This table reports the formation energy, density, band gap and mean nearest-neighbour distance of 7 crystals of space group R-3 that contain oxygen, calculated with r2SCAN using VASP 6.6.1.

```
crystal	formation energy (eV/atom)	density (g/cm³)	band gap (eV)	mean nearest-neighbour distance (Å)
La4Zr3O12	-3.82	6.463	4.5	2.1485
La2TiSnO6	-3.06	6.214	1.4	2.1008
ScGaO3	-2.88	5.005	4.9	2.0014
CaTiO3	-3.43	3.706	4.1	1.9690
VAuO3	-1.57	8.092	0.7	1.8804
VAgO3	-1.86	5.787	1.6	1.8703
VCuO3	-1.96	5.457	0.7	1.8301
```

Among these crystals, VAuO3 has the highest formation energy, -1.57 eV/atom, and La4Zr3O12 the lowest formation energy, -3.82 eV/atom. There is a general tendency for the formation energy to be lower where the mean nearest-neighbour distance is larger. This does not hold for VAuO3 compared with VCuO3. With a larger mean nearest-neighbour distance, 1.8804 Å versus 1.8301 Å, VAuO3 nonetheless has a higher formation energy, -1.57 eV/atom versus -1.96 eV/atom.